Calculated with PBE in the unnamed code, the density and lattice parameter a of 14 crystals with the diamond structure are summarized in the following table.

| crystal | density (g/cm³) | a (Å) |
|---|---|---|
| Ir | 14.80 | 5.567 |
| Au | 11.19 | 6.162 |
| Hf | 8.46 | 6.545 |
| Tl | 7.53 | 7.117 |
| Pd | 7.21 | 5.809 |
| Mo | 6.93 | 5.687 |
| Mn | 6.01 | 4.952 |
| Nb | 5.97 | 5.905 |
| Cr | 5.22 | 5.095 |
| Ge | 5.04 | 5.762 |
| C | 3.50 | 3.572 |
| Ti | 3.47 | 5.679 |
| Sc | 2.10 | 6.499 |
| Mg | 1.00 | 6.871 |

The lattice parameter a ranges from 3.572 Å for C to 7.117 Å for Tl. For these crystals, knowing the density gives little indication of the lattice parameter a. Although their densities are almost equal, 3.50 g/cm³ for C and 3.47 g/cm³ for Ti, the lattice parameters a differ markedly: 3.572 Å against 5.679 Å.